**Debye temperature and minimum optical phonon frequency for crystals that contain carbon**

Calculations with PET-OMAD-S in UPET provided the Debye temperature and minimum optical phonon frequency for the 12 crystals that contain carbon in the following table.

```
crystal,elastic Debye temperature (K),min. optical phonon at Γ (cm⁻¹)
ZrTiC2 (C2/m),744,204.65
TaWCN (Cm),583,194.62
Si5CN8 (F-43m),1112,262.43
Ta5VC6 (P-3m1),527,71.55
Si7PbC8 (F-43m),801,121.93
ZrV3C4 (Pm-3m),807,161.86
Zr2Nb4C3 (P-3m1),377,37.07
HfTa4C5 (C2/m),497,92.84
Sc2PC2 (I4/mmm),598,-296.38
Ti3VWC5 (R3m),716,91.87
HfTa6C7 (Immm),493,75.37
Ti2NbCN2 (Imm2),775,194.72
```

Crystals with a higher Debye temperature mostly have a higher minimum optical phonon frequency as well. This does not hold for ZrV3C4 and ZrTiC2. The Debye temperature of ZrV3C4 is higher (807 K against 744 K), while its minimum optical phonon frequency is lower (161.86 cm⁻¹ against 204.65 cm⁻¹). Averaged over the 3 crystals that contain nitrogen, the minimum optical phonon frequency is 217.26 cm⁻¹, compared with 62.31 cm⁻¹ for the rest. The minimum optical phonon frequency ranges from -296.38 cm⁻¹ for Sc2PC2 to 262.43 cm⁻¹ for Si5CN8. Imaginary phonon frequencies appear in the table as negative values, and their presence means that the structure is not stable in this form.